### Bulk modulus, shear modulus and maximum zone-centre phonon frequency without LO shift of crystals that contain phosphorus

The table lists bulk modulus, shear modulus and maximum zone-centre phonon frequency without LO shift for 12 crystals that contain phosphorus, calculated with MACE-MPA-0 in MACE.

| crystal | structure | bulk modulus (GPa) | shear modulus (GPa) | max. phonon at Γ, no LO shift (cm⁻¹) |
|---|---|---|---|---|
| CsNiP3O9 | R3 | 44.9 | 30 | 1190.5 |
| BiPO5 | Cc | 36.0 | 25 | 1143.8 |
| B7Sb3P4 | R3m | 136.2 | 59 | 575.3 |
| KLi2PS4 | I-42m | 29.1 | 15 | 499.3 |
| AlBP2 | P-4m2 | 80.0 | 42 | 455.5 |
| NiP4C3 | I-42m | 120.2 | 28 | 435.3 |
| Al3Ga2AsP4 | Imm2 | 88.5 | 42 | 434.2 |
| Ga4Sb2AsP | Ama2 | 56.3 | 31 | 341.8 |
| Ca3Li3SbAsP | P-6 | 43.5 | 32 | 335.5 |
| YSc2Al2P5 | R3m | 94.2 | 49 | 326.7 |
| KTiPI | R3m | 36.3 | 18 | 285.4 |
| ZrHfPdP | P2_1/m | 151.7 | 52 | 283.4 |

In most pairs of crystals, the one with the higher bulk modulus also has the higher shear modulus. NiP4C3 and AlBP2 go against this tendency. NiP4C3 has the higher bulk modulus (120.2 GPa against 80.0 GPa), yet its shear modulus is lower: 28 GPa against 42 GPa. The highest shear modulus in the table belongs to B7Sb3P4 (59 GPa), the lowest to KLi2PS4 (15 GPa).